# Films with (100) faces: calculated work function and density of states near the Fermi level

What follows is a table of 6 films with (100) faces together with their work function and density of states near the Fermi level, each value calculated with SCAN+rVV10 in VASP 6.6.1. The structures used here were relaxed beforehand with r2SCAN, a separate method from the one used for the properties.

| crystal | crystal structure | film | work function (eV) | DOS within 0.2 eV of the Fermi level (states/eV per atom) |
|---|---|---|---|---|
| Ba2IrO4(100) | I4/mmm | 8.0 Å | 3.19 | 0.621 |
| CaNiGe(100) | P4/nmm | 12.4 Å | 3.37 | 0.664 |
| YPd2Ge2(100) | I4/mmm | 8.4 Å | 4.44 | 0.537 |
| In3SbTe2(100) | Immm | 6.5 Å | 4.46 | 0.527 |
| WP2(100) | C2/m | 11.1 Å | 4.83 | 0.396 |
| Cd2TeSe(100) | P4/nmm | 6.2 Å | 5.00 | 0.307 |

Comparing the columns shows that a lower density of states near the Fermi level mostly accompanies a larger work function, even if the pattern has exceptions. Not every pair fits the tendency. The work function of CaNiGe(100) (3.37 eV) is larger than that of Ba2IrO4(100) (3.19 eV), but the density of states near the Fermi level of CaNiGe(100), 0.664 states/eV per atom, is higher than the 0.621 states/eV per atom found for Ba2IrO4(100).